Calculated defect formation energy, outward shift of the neighbours and maximum shift of a host atom of point defects in crystals that contain silicon

I calculated the defect formation energy, outward shift of the neighbours and maximum shift of a host atom of 10 point defects in crystals that contain silicon with PET-OMAD-S, using UPET, and the values are collected below.

```
crystal	crystal structure	defect	defect formation energy (eV)	mean outward shift of neighbours (Å)	max. shift of a host atom (Å)
WSiC2	P3m1	C vacancy (next to 1 Si and 3 W), cell of 35 atoms	0.01	0.059	0.62
SiGe2Sn	Pm	Ge vacancy (site 6 of 6), cell of 23 atoms	1.46	-0.314	0.54
Si3Ge2C	Imm2	Ge-on-C antisite, cell of 30 atoms	-0.10	0.359	0.39
Y2Sc2Si3	P-6m2	Y vacancy (3-fold site), cell of 27 atoms	3.19	-0.321	0.32
PdPtSiGe	Pmn2_1	Pd vacancy, cell of 31 atoms	1.60	-0.087	0.23
Ni2Pd2Si3Ge	Pm	Si vacancy (site 3 of 3), cell of 31 atoms	1.46	0.006	0.19
Li15Si4	I-43d	Li vacancy (12-fold site), cell of 37 atoms	1.35	-0.063	0.16
PdPtSi2	P2_1/m	Si vacancy (site 2 of 2), cell of 31 atoms	1.17	0.000	0.15
TiFe4Si3	P4/mmm	Si-on-Ti antisite, cell of 32 atoms	0.78	-0.047	0.05
Si5Ge3	Cm	Ge-on-Si antisite (site 2 of 5), cell of 32 atoms	-0.02	0.038	0.04
```

Broadly, the outward shift of the neighbours falls as the defect formation energy rises across the table, though not in every case. One exception is the Si vacancy in Ni2Pd2Si3Ge: its defect formation energy is higher than that of the Si-on-Ti antisite in TiFe4Si3 (1.46 eV against 0.78 eV), yet its outward shift of the neighbours is larger (0.006 Å against -0.047 Å). The outward shift of the neighbours ranges from -0.321 Å for the Y vacancy in Y2Sc2Si3 to 0.359 Å for the Ge-on-C antisite in Si3Ge2C.

The defects are neutral, and their energies refer to atoms exchanged with the pure elements.